**Point defects in crystals that contain platinum and their defect formation energy, maximum shift of a host atom and outward shift of the neighbours**

The table lists the defect formation energy, maximum shift of a host atom and outward shift of the neighbours of 11 point defects in crystals that contain platinum. All values were calculated with PET-OMAD-S in UPET.

| crystal | crystal structure | defect | defect formation energy (eV) | max. shift of a host atom (Å) | mean outward shift of neighbours (Å) |
|---|---|---|---|---|---|
| PtMo | WC type | Mo vacancy, −1% biaxial strain in the (0001) plane, cell of 35 atoms | 1.685 | 0.03 | -0.02 |
| PtIrSi2 | P2_1/m | Pt-on-Ir antisite, cell of 32 atoms | 0.004 | 0.06 | 0.02 |
| PdPtSiGe | Pm | Ge vacancy (next to 4 Pd, 2 Pt and 2 Si), cell of 31 atoms | 1.177 | 0.09 | -0.01 |
| PtBiTe | P2_13 | Bi-on-Pt antisite, cell of 24 atoms | 2.182 | 0.28 | 0.23 |
| AuPt | R-3m | Au-on-Pt antisite, cell of 32 atoms | 0.150 | 0.03 | 0.01 |
| PtSe2 | – | Pt-on-Se antisite, sheet, cell of 36 atoms | 3.527 | 0.03 | 0.01 |
| Al6Pt3Ir | P3m1 | Pt vacancy (site 2 of 3), cell of 29 atoms | 3.000 | 0.10 | 0.00 |
| BaPtSi3 | I4mm | Pt vacancy, cell of 24 atoms | 3.524 | 0.33 | 0.14 |
| PdPtGe | P-62m | Pt-on-Ge antisite (next to 3 Pd and 6 Pt), cell of 27 atoms | 2.640 | 0.12 | 0.08 |
| Pd5PtSi3 | Amm2 | Si-on-Pd antisite (site 2 of 3), cell of 27 atoms | 2.278 | 0.29 | 0.13 |
| PdPtW | Imm2 | W-on-Pd antisite, −1.2% biaxial strain in the (001) plane, cell of 27 atoms | 0.921 | 0.03 | -0.01 |

A larger outward shift of the neighbours usually means a larger maximum shift of a host atom in this table. The link is a tendency, not an exact one. The Au-on-Pt antisite in AuPt and the Ge vacancy in PdPtSiGe do not fit the tendency. The Au-on-Pt antisite in AuPt has a larger outward shift of the neighbours (0.01 Å, against -0.01 Å for the Ge vacancy in PdPtSiGe). Its maximum shift of a host atom is smaller all the same (0.03 Å, against 0.09 Å). Consider the 4 crystals that contain silicon. Their maximum shift of a host atom averages 0.19 Å. For all other crystals, the average is 0.09 Å.